# The c-axis phonon-limited resistivity at 300 K, c-axis Drude plasma energy and product of resistivity and mean free path of crystals of two elements from calculation

We start with 13 crystals of two elements. Their c-axis phonon-limited resistivity at 300 K, c-axis Drude plasma energy and product of resistivity and mean free path were calculated with r2SCAN in the unnamed plane-wave code, and the table shows the results.

```
crystal,c-axis phonon-limited resistivity at 300 K (μΩ cm),c-axis Drude plasma energy (eV),resistivity × mean free path (×10⁻¹⁶ Ω m²)
W2P3 (P-6m2),132.4,1.6,26.17
TiAg (P-3m1),101.3,2.7,18.85
Ta3In (P4/mmm),45.2,3.1,16.55
PtRu2 (P-62m),22.5,5.9,6.13
TiIr3 (I4/mmm),22.0,5.1,9.22
NiRu2 (P-62m),21.2,5.4,6.97
In3Rh2 (P-3m1),18.8,5.1,10.11
IrRu (P4/nmm),9.2,9.0,4.24
IrW (P4/mmm),8.1,6.8,8.28
InNi3 (I4/mmm),7.2,5.1,9.56
PtRh (P4/mmm),6.9,9.3,3.31
W2Mo3 (I4/mmm),6.2,7.6,7.52
NiCu3 (I4/mmm),2.0,6.5,8.23
```

The product of resistivity and mean free path runs against the c-axis Drude plasma energy here. In most pairs of crystals, the one with the higher c-axis Drude plasma energy has the smaller product of resistivity and mean free path. One exception is worth pointing out: IrW has a higher c-axis Drude plasma energy than NiRu2 (6.8 eV against 5.4 eV), but its product of resistivity and mean free path is larger, 8.28 ×10⁻¹⁶ Ω m² compared with 6.97 ×10⁻¹⁶ Ω m². At one end of the range is PtRh, whose c-axis Drude plasma energy is highest in the table at 9.3 eV, and at the other end is W2P3, whose c-axis Drude plasma energy is lowest, at 1.6 eV.